**Band gap and surface energy of films that contain arsenic**

Each row is one of 11 films that contain arsenic. The columns give the band gap and surface energy. These were calculated in VASP with PBE.

```
crystal,crystal structure,film,band gap (eV),surface energy (J/m²)
BaNi2As2(001),C2/m,11.9 Å,0.000,0.586
TiAlAs(010),Fdd2,11.1 Å,0.000,1.489
CoAs(010),Pnma,3.5 Å,0.000,0.600
TaAs(100),I4_1md,8.7 Å,0.000,2.245
Nb2AsP(010),Cm,8.5 Å,0.000,2.412
Ga2BAs3(100),Imm2,5.7 Å,0.223,0.632
Al2Ga3As3P2(11-20),R3m,6.0 Å,0.407,0.715
GaAs(110),zinc blende,14.3 Å,0.762,0.573
Al2Ga2AsN3(010),Cm,8.4 Å,0.919,0.432
LiBeAs(100),P4/nmm,7.5 Å,1.292,0.579
Al2Ga2InAs5(11-20),R3m,4.1 Å,1.729,0.447
```

The band gap and the surface energy tend to move in opposite directions. A larger band gap mostly goes with a lower surface energy. Compare Al2Ga3As3P2(11-20) and BaNi2As2(001). Al2Ga3As3P2(11-20) has a larger band gap, 0.407 eV against 0.000 eV. Yet its surface energy is higher, 0.715 J/m² against 0.586 J/m².

The surface energy ranges from 0.432 J/m² for Al2Ga2AsN3(010) to 2.412 J/m² for Nb2AsP(010). Among the crystals, 5 contain gallium. On average, their surface energy is 0.560 J/m². The remaining crystals average 1.319 J/m².